Refractive index at 193 nm, extinction coefficient at 193 nm, band gap and reflectance at 589 nm for a set of crystals of two elements

The following values of refractive index at 193 nm, extinction coefficient at 193 nm, band gap and reflectance at 589 nm were computed for 6 crystals of two elements. All calculations were performed with LDA in Elk 10.4.9. The geometries were taken from an earlier relaxation carried out with r2SCAN+rVV10.

| crystal | refractive index at 193 nm | extinction coefficient at 193 nm | band gap (eV) | reflectance at 589 nm (%) |
|---|---|---|---|---|
| Sn2O3 (R-3) | 1.91 | 1.0 | 2.38 | 18.5 |
| PbO (Pbcm) | 1.73 | 1.7 | 1.97 | 28.1 |
| Se2C (Cmce) | 1.52 | 0.4 | 1.76 | 33.0 |
| PbS (Cmcm) | 0.86 | 1.9 | 0.96 | 47.4 |
| SnS (Cmcm) | 1.05 | 2.0 | 0.15 | 56.3 |
| Se2C (CdI2 type) | 0.50 | 2.3 | 0.00 | 58.0 |

If the crystals are compared pairwise, the one with the larger band gap mostly also has the higher refractive index at 193 nm. An exception to this is found in PbS and SnS. The band gap of PbS is larger (0.96 eV against 0.15 eV), yet its refractive index at 193 nm is lower, at 0.86 compared with 1.05. At one end of the range lies Sn2O3, whose refractive index at 193 nm of 1.91 is the highest in the table. At the other end lies Se2C (CdI2 type), with 0.50.